**Calculated formation energy and effective electron mass, crystals that contain oxygen**

I computed formation energy and effective electron mass for 15 crystals that contain oxygen with LDA, using CP2K 2026.2. The results are in the table. The mean atomic mass is not computed. I derived it from the formula.

```
crystal            mean atomic mass (u)  formation energy (eV/atom)  electron mass (mₑ)
Na4PbO3 (Cc)                       43.4                     -1.4056               1.691
TiCdH2O4 (Pm)                      28.3                     -2.0922               1.493
Ge3Sb2O9 (P6_3/m)                  43.2                     -1.7119               1.147
TiO2 (P6_222)                      26.6                     -3.1721               1.110
ZrSiN2O (Cm)                       32.7                     -2.0451               1.071
Sb2O3 (Fd-3m)                      58.3                     -1.3204               0.665
Mg4ZnO5 (I4/mmm)                   24.3                     -2.5967               0.337
YInCO (P6_3mc)                     57.9                     -1.2524               0.290
Bi4NClO4 (C2/m)                    94.9                     -0.8222               0.279
MgCdGe2O6 (R3)                     37.8                     -2.0334               0.263
Bi4BrNO4 (C2/m)                    99.4                     -0.7909               0.240
SiGeSn6O16 (Immm)                  44.5                     -1.9834               0.208
ZnCdSn4O10 (Amm2)                  50.8                     -1.6617               0.198
YInCdO4 (R3m)                      54.3                     -2.2107               0.198
Bi2SeO2 (I4/mmm)                  105.8                     -0.9777               0.147
```

The formation energy and the mean atomic mass tend to rise together in this table. One exception: Ge3Sb2O9 has a higher formation energy than YInCdO4, -1.7119 eV/atom against -2.2107 eV/atom, but its mean atomic mass is lower, 43.2 u against 54.3 u. I split the table: 3 crystals contain bismuth, with a mean formation energy of -0.8636 eV/atom. The rest have a mean of -1.9571 eV/atom.